### Minimum direct gap and effective hole mass in crystals of space group Amm2 that contain oxygen

For 7 crystals of space group Amm2 that contain oxygen, the minimum direct gap and effective hole mass given below were calculated with LDA, using Quantum ESPRESSO.

| crystal | minimum direct gap (eV) | hole mass (mₑ) |
|---|---|---|
| SnSiO3 | 2.386 | 1.09 |
| ZrTiPb2O6 | 2.183 | 0.53 |
| YAgS2O8 | 2.839 | 1.50 |
| ScVPb2O6 | 2.097 | 0.50 |
| LiYS2O8 | 5.184 | 2.48 |
| VInPb2O6 | 2.455 | 0.59 |
| GeSnO3 | 2.779 | 1.47 |

The table shows a tendency for the minimum direct gap to rise with the effective hole mass. SnSiO3 and VInPb2O6 are one exception. SnSiO3 has the larger effective hole mass of the two, 1.09 mₑ compared with 0.59 mₑ, while its minimum direct gap, 2.386 eV, is smaller than that of VInPb2O6, 2.455 eV. The minimum direct gap is largest for LiYS2O8, at 5.184 eV, and smallest for ScVPb2O6, at 2.097 eV. Such results leave open whether every crystal listed can be synthesized. Several are hypothetical structures.